For 10 films with (11-20) faces we calculated the surface energy and mean nearest-neighbour distance with CHGNet 0.3.0, using the chgnet package, and the results are collected in the table below.

| crystal | crystal structure | film | surface energy (J/m²) | mean nearest-neighbour distance (Å) |
|---|---|---|---|---|
| AlCo(11-20) | WC type | 4.1 Å | 1.74 | 2.35 |
| CoRh(11-20) | R-3m | 7.9 Å | 1.72 | 2.49 |
| AlN(11-20) | wurtzite | 7.8 Å | 1.68 | 1.85 |
| BN(11-20) | wurtzite | 12.8 Å | 1.22 | 1.53 |
| HfTaN2(11-20) | P-6m2 | 9.0 Å | 1.08 | 2.15 |
| AgRu(11-20) | R-3m | 5.4 Å | 0.99 | 2.55 |
| NaTaO3(11-20) | R3c | 8.2 Å | 0.97 | 2.02 |
| GeC(11-20) | R-3m | 8.1 Å | 0.40 | 1.74 |
| Zn2BeTeSe2(11-20) | P3m1 | 9.9 Å | 0.26 | 2.34 |
| MgCdTe2(11-20) | R3m | 4.6 Å | 0.15 | 2.73 |

Across the table, the mean nearest-neighbour distance ranges from 1.53 Å for BN(11-20) to 2.73 Å for MgCdTe2(11-20). Within this table, the surface energy and the mean nearest-neighbour distance show no clear relation to each other.